## Ionisation energy, minimum direct gap and electron affinity for a set of sheets that contain tellurium

r2SCAN calculations performed in VASP 6.6.1 provide the ionisation energy, minimum direct gap and electron affinity of the 7 sheets that contain tellurium collected here. Prior to these calculations, all structures were relaxed with r2SCAN+D3(BJ).

| crystal | form | ionisation energy (eV) | minimum direct gap (eV) | electron affinity (eV) |
|---|---|---|---|---|
| AsPTe3 | 3 layers | 4.57 | 0.7 | 4.137 |
| Sb2Te3 | 3 layers | 4.74 | 0.5 | 4.249 |
| Ga4TeSe3 | 2 layers | 5.40 | 1.7 | 3.697 |
| Hf2TeSeS2 | single layer | 5.17 | 0.3 | 5.002 |
| BiSb5Te9 | single layer | 5.12 | 1.0 | 4.192 |
| BiSbTe2Se | 3 layers | 5.02 | 0.6 | 4.467 |
| WMoTeSe3 | 2 layers | 4.72 | 1.4 | 3.656 |

A larger electron affinity is, for most entries, accompanied by a smaller minimum direct gap. This does not apply to every pair. Ga4TeSe3 has a larger electron affinity than WMoTeSe3 (3.697 eV and 3.656 eV) and nevertheless a larger minimum direct gap (1.7 eV and 1.4 eV). The minimum direct gap ranges from 0.3 eV for Hf2TeSeS2 to 1.7 eV for Ga4TeSe3.